9 crystals of space group P-42m. Columns: elastic constant C13 and longitudinal speed of sound. Values calculated with PBEsol, run in the unnamed code.

```
crystal     C13 (GPa)  longitudinal speed of sound (km/s)
Sc2Ga5InN8      140.0                               6.822
ZnAl2Te4         27.0                               3.656
Si14SnC          66.9                               7.813
ScAl2InN4       140.6                               7.603
Ga4SbAs2P        47.6                               4.837
Al2CdTe4         22.8                               3.308
YAl2InN4        131.9                               6.829
Al2HgTe4         23.1                               3.112
Si14GeSn         58.7                               7.494
```

Where the longitudinal speed of sound is higher, the elastic constant C13 is mostly higher too. Exception: Si14SnC has the higher longitudinal speed of sound (7.813 km/s vs 6.822 km/s for Sc2Ga5InN8), but its elastic constant C13 is lower (66.9 GPa vs 140.0 GPa). Averaged over the 3 crystals that contain indium, the elastic constant C13 is 137.5 GPa. Over the rest it is 41.0 GPa.